Density, effective hole mass and mean nearest-neighbour distance of crystals of three elements

This table covers 11 crystals of three elements. Its columns give the density, effective hole mass and mean nearest-neighbour distance, computed with PBEsol using VASP 6.6.1. The mean atomic mass needs no calculation of this kind. You can read it off the formula.

| crystal | structure | density (g/cm³) | mean atomic mass (u) | hole mass (mₑ) | mean nearest-neighbour distance (Å) |
|---|---|---|---|---|---|
| Mg3B2O6 | Pnnm | 3.1 | 17.32 | 3.304 | 1.571 |
| CaMgO4 | P2_1/c | 3.2 | 21.40 | 1.931 | 1.717 |
| CaTiN2 | I-42d | 3.4 | 28.99 | 1.087 | 2.035 |
| V3Ga3N8 | Pm | 4.5 | 33.86 | 1.444 | 1.821 |
| ScGaN2 | R3m | 4.6 | 35.67 | 0.833 | 1.988 |
| Zr3GeO8 | R-3m | 6.3 | 39.52 | 1.063 | 2.120 |
| AlIn2N3 | Cmc2_1 | 6.1 | 49.77 | 0.290 | 1.981 |
| Mg2TeS | P3m1 | 3.1 | 52.07 | 0.492 | 2.532 |
| Al5GaAs6 | Cm | 4.0 | 54.51 | 0.204 | 2.458 |
| Al3SbAs2 | Cm | 3.9 | 58.76 | 0.216 | 2.494 |
| Mg5Te4S | R3m | 3.6 | 66.40 | 0.472 | 2.678 |

In the table, Mg5Te4S has the largest mean nearest-neighbour distance. That value is 2.678 Å. At the other end sits Mg3B2O6, with 1.571 Å. Put the mean atomic mass next to the mean nearest-neighbour distance. Where the mean atomic mass is higher, the mean nearest-neighbour distance is mostly larger as well. AlIn2N3 and CaTiN2 break the pattern. The mean atomic mass of AlIn2N3 is higher: 49.77 u against 28.99 u. But its mean nearest-neighbour distance is smaller: 1.981 Å against 2.035 Å.